### Computed substitution energy, change in volume per atom and distance to the site's neighbours for boron-doped crystals

Each row is one of 7 boron-doped crystals, with its substitution energy, change in volume per atom and distance to the site's neighbours as calculated with PET-MAD-S 1.6 in UPET.

```
crystal  crystal structure                     defect  substitution energy (eV)  change in volume (%)  mean distance to neighbours (Å)
NbSi4C5               Imm2  B-doped, cell of 50 atoms                     1.249                  0.96                           1.9500
SiSn           zinc blende  B-doped, cell of 32 atoms                     0.617                 -4.98                           2.0901
SiGe5                I-4m2  B-doped, cell of 30 atoms                     0.612                 -3.01                           2.1396
Hf3TiC4              Pm-3m  B-doped, cell of 32 atoms                     1.321                  0.67                           2.3354
Ir2P          antifluorite  B-doped, cell of 24 atoms                     1.553                 -1.45                           2.3532
Nb4CoP              P4/mcc  B-doped, cell of 24 atoms                     1.084                 -1.66                           2.5290
MoSi2               P6_222  B-doped, cell of 27 atoms                     1.066                 -1.64                           2.5440
```

Nothing in the table has a substitution energy above that of B-doped Ir2P, 1.553 eV, or below that of B-doped SiGe5, 0.612 eV. As a rough rule in this table, a larger change in volume per atom goes along with a higher substitution energy, with some exceptions.

One exception is B-doped NbSi4C5 against B-doped Ir2P: B-doped NbSi4C5 has the larger change in volume per atom (0.96 % against -1.45 %), yet its substitution energy is lower, 1.249 eV against 1.553 eV. Averaging the substitution energy over the 4 crystals that contain silicon gives 0.886 eV. Over the others it gives 1.319 eV. Here we treat the defects as neutral, and the energies assume atoms are exchanged with the pure elements.